Each row gives one of 11 point defects in crystals that contain tellurium, with the defect formation energy and maximum shift of a host atom calculated with SevenNet-0 in SevenNet.

```json
[
  {"crystal": "HgZnTe2", "crystal structure": "P3m1", "defect": "Te-on-Zn antisite (site 3 of 3), cell of 36 atoms", "defect formation energy (eV)": 1.4, "max. shift of a host atom (Å)": 0.5},
  {"crystal": "SnTe", "crystal structure": "rock salt", "defect": "Sn-on-Te antisite, cell of 32 atoms", "defect formation energy (eV)": 1.5, "max. shift of a host atom (Å)": 0.1},
  {"crystal": "Hg2TeS", "crystal structure": "P-4m2", "defect": "Te-on-Hg antisite, −0.5% biaxial strain in the (001) plane, cell of 32 atoms", "defect formation energy (eV)": 0.3, "max. shift of a host atom (Å)": 0.5},
  {"crystal": "ZnTe", "crystal structure": "wurtzite", "defect": "Zn-on-Te antisite, cell of 36 atoms", "defect formation energy (eV)": 3.0, "max. shift of a host atom (Å)": 0.0},
  {"crystal": "Cd3TeSeS", "crystal structure": "P3m1", "defect": "Cd interstitial, cell of 25 atoms", "defect formation energy (eV)": 0.9, "max. shift of a host atom (Å)": 0.3},
  {"crystal": "PtTe2", "crystal structure": "CdI2 type", "defect": "Te interstitial, cell of 28 atoms", "defect formation energy (eV)": 1.9, "max. shift of a host atom (Å)": 2.3},
  {"crystal": "Hg4Te3Se", "crystal structure": "R3m", "defect": "Te vacancy (site 3 of 3), cell of 31 atoms", "defect formation energy (eV)": 0.8, "max. shift of a host atom (Å)": 0.6},
  {"crystal": "Bi2Sb2Te5Se", "crystal structure": "Cm", "defect": "Te vacancy (site 3 of 5), cell of 29 atoms", "defect formation energy (eV)": 0.8, "max. shift of a host atom (Å)": 0.2},
  {"crystal": "Pb6Te2Se3S", "crystal structure": "P3m1", "defect": "Cu interstitial, cell of 49 atoms", "defect formation energy (eV)": 0.5, "max. shift of a host atom (Å)": 0.4},
  {"crystal": "PbTe", "crystal structure": "rock salt", "defect": "Pb vacancy, cell of 31 atoms", "defect formation energy (eV)": 0.1, "max. shift of a host atom (Å)": 0.0},
  {"crystal": "Ag2Te", "crystal structure": "P2_1/c", "defect": "Ag vacancy (10-fold site), cell of 23 atoms", "defect formation energy (eV)": 0.0, "max. shift of a host atom (Å)": 0.2}
]
```

Sorting the table by defect formation energy leaves the maximum shift of a host atom without a clear pattern.

The defects carry no charge, and the energies assume exchange of atoms with the pure elements.